Crystals of space group P3m1: calculated minimum direct gaps

The table lists the minimum direct gaps of 7 crystals of space group P3m1, calculated with rMGGAC in VASP. Before these calculations, all structures were relaxed with r2SCAN. Unlike the other quantities, the mean atomic mass is obtained from the formula rather than from the calculations.

| crystal | minimum direct gap (eV) | mean atomic mass (u) |
|---|---|---|
| YAgTe2 | 2.29 | 113 |
| AlIn2P3 | 2.47 | 58 |
| SiGe5 | 1.41 | 65 |
| YAgSe2 | 2.80 | 89 |
| YAgS2 | 3.13 | 65 |
| AlIn2As3 | 1.66 | 80 |
| AlIn2Sb3 | 1.57 | 104 |

The table reveals no consistent connection between mean atomic mass and minimum direct gap. For YAgS2 3.13 eV, YAgSe2 2.80 eV, YAgTe2 2.29 eV, which differ only in one element taken down a group, the minimum direct gap falls steadily.